Using VASP at the SG4 level, we computed the lattice parameter a and density of 7 crystals of space group Pm. The table collects these results.

```
crystal	a (Å)	density (g/cm³)
Bi3As5Te6	7.142	7.6
ZrTi3Si3Ge	5.091	5.2
Bi5As3Te6	7.392	8.0
ZrHf3Si3Ge	5.256	9.5
CdCu4HgSi2O8	5.181	6.6
ZrTa3Si3Ge	5.052	10.4
Al2In3AsP2N2	6.537	4.9
```

The density ranges from 4.9 g/cm³ for Al2In3AsP2N2 to 10.4 g/cm³ for ZrTa3Si3Ge. For these crystals, the lattice parameter a and the density appear to vary independently of each other.

Calculations of this kind do not tell us whether all of these crystals can be made, and some of them exist only on paper.